### Calculated minimum optical phonon frequency, formation energy and density for crystals of space group Pmm2

This table covers 11 crystals of space group Pmm2. For each, the minimum optical phonon frequency, formation energy and density were computed with SevenNet-0. SevenNet was used.

| crystal | min. optical phonon at Γ (cm⁻¹) | formation energy (eV/atom) | density (g/cm³) |
|---|---|---|---|
| Mg2ScTaO6 | −139 | −2.72 | 4.04 |
| ScTaSn2O6 | −127 | −2.35 | 6.52 |
| BaSrSnPbO6 | −123 | −1.95 | 7.04 |
| Ba2SrTi3O9 | −39 | −3.15 | 5.46 |
| TaW3N4 | −33 | −0.39 | 15.61 |
| ErZrHf2 | 36 | 0.09 | 10.51 |
| Li3Ag3Sn2 | 46 | −0.27 | 6.54 |
| TaCrCN | 53 | −0.30 | 10.90 |
| Al6CoNi3Rh2 | 91 | −0.79 | 6.63 |
| VW2MoC4 | 94 | −0.18 | 11.44 |
| Sc7GaN8 | 125 | −1.51 | 3.59 |

On the whole, the formation energy is higher in crystals whose density is higher. The trend is not without exceptions. TaW3N4 is an exception. Its density is higher than that of ErZrHf2 (15.61 g/cm³ against 10.51 g/cm³). Yet its formation energy, −0.39 eV/atom, is lower than that of ErZrHf2, 0.09 eV/atom. If only the 4 crystals that contain oxygen are taken, the mean formation energy is −2.54 eV/atom. For the others, the mean is −0.48 eV/atom. The formation energy ranges from −3.15 eV/atom for Ba2SrTi3O9 to 0.09 eV/atom for ErZrHf2. ScTaSn2O6 and Li3Ag3Sn2 have nearly the same density: 6.52 g/cm³ and 6.54 g/cm³. Their formation energy differs clearly, −2.35 eV/atom against −0.27 eV/atom. A negative frequency in this table is to be read as an imaginary one. Its presence shows that the structure is not stable in this form.